**Crystals of space group P-4m2 that contain sulfur compared by maximum zone-centre phonon frequency without LO shift, lattice parameter a and longitudinal speed of sound**

I run PBE calculations in GPAW for 6 crystals of space group P-4m2 that contain sulfur, and the table shows the resulting maximum zone-centre phonon frequency without LO shift, lattice parameter a and longitudinal speed of sound. The mean atomic mass is not a calculated result. It follows from the formula alone.

```
crystal  max. phonon at Γ, no LO shift (cm⁻¹)  a (Å)  mean atomic mass (u)  longitudinal speed of sound (km/s)
Mg2SeS                                  320.2  4.132                  39.9                               5.275
CdZnS2                                  292.7  3.994                  60.5                               4.613
Zn2SeS                                  272.6  3.951                  60.4                               4.740
CdHgS2                                  263.8  4.218                  94.3                               3.551
Cd2SeS                                  237.0  4.277                  84.0                               3.767
Cd2TeS                                  219.2  4.431                  96.1                               3.492
```

Cd2TeS has the lowest longitudinal speed of sound, 3.492 km/s, and Mg2SeS the highest, 5.275 km/s. Sorted by mean atomic mass, the crystals come out in exactly the reverse order of the sorting by longitudinal speed of sound, with no exception. The mean longitudinal speed of sound is 4.594 km/s among the crystals that contain selenium (there are 3) and 3.885 km/s among the others.